## Computed density and lattice parameter a of crystals of space group P-6m2 that contain nitrogen

The values in this table are density and lattice parameter a for 6 crystals of space group P-6m2 that contain nitrogen, calculated in the unnamed plane-wave code at the HSE06 level. Unlike the other columns, the mean atomic mass does not depend on the calculations. It is given by the formula.

| crystal | density (g/cm³) | mean atomic mass (u) | a (Å) |
|---|---|---|---|
| Ti3TaCN3 | 6.828 | 47.3 | 3.5450 |
| Ti4ZnPbN2 | 7.332 | 61.5 | 3.0901 |
| NbMoN2 | 8.784 | 54.2 | 2.8933 |
| TaMoN2 | 12.302 | 76.2 | 2.8922 |
| WMoN2 | 12.820 | 77.0 | 2.8398 |
| VMoN2 | 7.982 | 43.7 | 2.7892 |

The lattice parameter a and the density broadly run in opposite directions here. A larger lattice parameter a usually means a lower density, though not in every case. TaMoN2 and VMoN2 are a case where the trend breaks. Although TaMoN2 has the larger lattice parameter a, at 2.8922 Å versus 2.7892 Å, its density is higher, at 12.302 g/cm³ versus 7.982 g/cm³. The series VMoN2 2.7892 Å, NbMoN2 2.8933 Å, TaMoN2 2.8922 Å changes one element down a group, but the lattice parameter a neither rises nor falls all the way.